**Calculated band gaps of crystals that contain oxygen**

Listed below are 13 crystals that contain oxygen with their band gaps. The values were calculated in SIESTA 5.4.2 at the LDA+U level. Structural relaxation had been done beforehand with PBEsol. The mean atomic mass was taken from the formula and was not calculated.

| crystal | mean atomic mass (u) | band gap (eV) |
|---|---|---|
| ZrHf3O8 (Amm2) | 63 | 4.276 |
| MgTiO3 (C2/c) | 24 | 3.670 |
| ZrHfO4 (R-3m) | 56 | 3.344 |
| HfTiO4 (Pmc2_1) | 48 | 3.075 |
| TiO2 (Pbcn) | 27 | 2.982 |
| MgV2O6 (C2/m) | 25 | 2.708 |
| Sr2ZrTiO6 (Fm-3m) | 41 | 2.673 |
| TiO2 (P2_1/c) | 27 | 2.488 |
| ZrTiPb2O6 (P4/mmm) | 65 | 2.051 |
| TiGeO4 (Cmmm) | 31 | 1.419 |
| Cu4SeO (P-43m) | 58 | 1.414 |
| Sr2TiPbO6 (P4/mmm) | 53 | 1.046 |
| Cu2O (Pn-3m) | 48 | 0.767 |

Sorting the crystals by mean atomic mass did not bring the band gaps into any clear order.

These calculations did not establish that all of the crystals can be made. Some of them have been described only on paper.